The table lists mean nearest-neighbour distance, density and formation energy for 14 crystals of space group I-4 that contain arsenic, calculated with PBEsol in VASP 6.6.1. Mean atomic mass follows directly from composition and needs no calculation.

| crystal | mean atomic mass (u) | mean nearest-neighbour distance (Å) | density (g/cm³) | formation energy (eV/atom) |
|---|---|---|---|---|
| TaZn2BAs4 | 77.78 | 2.2300 | 6.34 | 0.113 |
| Hg2GeSnAs4 | 111.53 | 2.5257 | 6.94 | 0.021 |
| Cd2GePbAs4 | 100.54 | 2.5308 | 6.13 | 0.015 |
| Cd2GeSnAs4 | 89.48 | 2.5187 | 5.60 | -0.066 |
| Ga4SbAs5 | 77.53 | 2.4960 | 5.21 | -0.103 |
| Zn2GeSnAs4 | 77.72 | 2.4638 | 5.44 | -0.132 |
| In4SbAs2P | 95.23 | 2.6194 | 5.45 | -0.149 |
| AlIn4SbAs4 | 90.77 | 2.5730 | 5.35 | -0.204 |
| Mg2GeSnAs4 | 67.45 | 2.5061 | 4.29 | -0.248 |
| AlGaIn2As4 | 78.25 | 2.5026 | 5.13 | -0.281 |
| AlAsS4 | 38.36 | 2.2044 | 2.73 | -0.409 |
| Al4GaAs4P | 50.83 | 2.4150 | 3.77 | -0.435 |
| Ca2TiGeAs4 | 62.54 | 2.5714 | 4.25 | -0.560 |
| Al2AsPO8 | 23.99 | 1.6361 | 2.47 | -2.376 |

Crystals with a higher formation energy mostly have a higher density as well. Ga4SbAs5 and In4SbAs2P go against this tendency. Ga4SbAs5 has the higher formation energy (-0.103 eV/atom against -0.149 eV/atom), yet its density is lower: 5.21 g/cm³ against 5.45 g/cm³. AlAsS4 is also an exception: it has the higher formation energy (-0.409 eV/atom against -0.560 eV/atom for Ca2TiGeAs4), yet its density is lower, at 2.73 g/cm³ against 4.25 g/cm³. Calculations of this kind leave open whether each crystal can be made. Some of them exist only on paper.